For each of 11 point defects in crystals that contain selenium the table gives maximum gap near the Fermi level and maximum atomic spin moment from HSE06 calculations run in the unnamed plane-wave code.

```
crystal,crystal structure,defect,max. gap near the Fermi level (eV),max. spin moment of an atom (μB)
InAgSe2O8,C2/m,"F-doped, cell of 48 atoms",1.6,0.446
In2SeS2,I4_1md,"P-doped, cell of 40 atoms",1.6,0.476
BiSeO,I4/mmm,"As-doped, cell of 30 atoms",0.5,0.207
MgSe,zinc blende,"close pair of Mn dopants, cell of 54 atoms",3.1,4.568
Zn3Al2Se6,R3,8.33% In,1.9,0.236
Ga2SeS2,I4_1md,"Ga vacancy, cell of 39 atoms",1.7,0.347
BaAl2Se2S2,Cccm,"Li interstitial, cell of 43 atoms",3.5,0.102
Mg2Zn2HgSe5,I-4m2,"P-doped, cell of 50 atoms",1.7,0.356
MgPSe3,–,"Bi-doped, sheet, cell of 40 atoms",1.3,0.273
Sc2Se3,R-3,"Hf-doped, cell of 40 atoms",1.1,0.277
Cu2ZnSnSe4,I-4,"W-doped, cell of 40 atoms",0.8,1.315
```

A plot of maximum gap near the Fermi level against maximum atomic spin moment for these crystals would show scatter rather than a trend. No crystal in the table exceeds MgSe (close pair of Mn dopants) in maximum atomic spin moment (4.568 μB), and none falls below the Li interstitial in BaAl2Se2S2 (0.102 μB). Mean maximum atomic spin moment: 1.732 μB for the 3 crystals that contain magnesium, 0.426 μB for the remaining ones.